## Computed values of density, volume per atom and formation energy for crystals of space group P3m1

Listed here are 7 crystals of space group P3m1 together with their density, volume per atom and formation energy, each calculated with PBEsol in GPAW.

| crystal | density (g/cm³) | volume per atom (Å³) | formation energy (eV/atom) |
|---|---|---|---|
| AuSn2SbTe5 | 7.7 | 28.7 | −0.1464 |
| GeSnPb2 | 7.5 | 33.4 | 0.2878 |
| HgPb2TeS2 | 7.4 | 30.0 | −0.2967 |
| PdPtBiSb | 12.3 | 21.3 | −0.3637 |
| AlCoAg | 7.7 | 13.9 | 0.0592 |
| AlCuTe2 | 5.3 | 27.0 | −0.2185 |
| AuPb2SbTe5 | 8.5 | 29.7 | −0.1525 |

No clear relation between the formation energy and the volume per atom is apparent in this table. The 4 crystals that contain tellurium have a mean formation energy of −0.2035 eV/atom, the remaining ones a mean of −0.0056 eV/atom. Of the crystals in the table, GeSnPb2 has the highest formation energy (0.2878 eV/atom) and PdPtBiSb the lowest (−0.3637 eV/atom).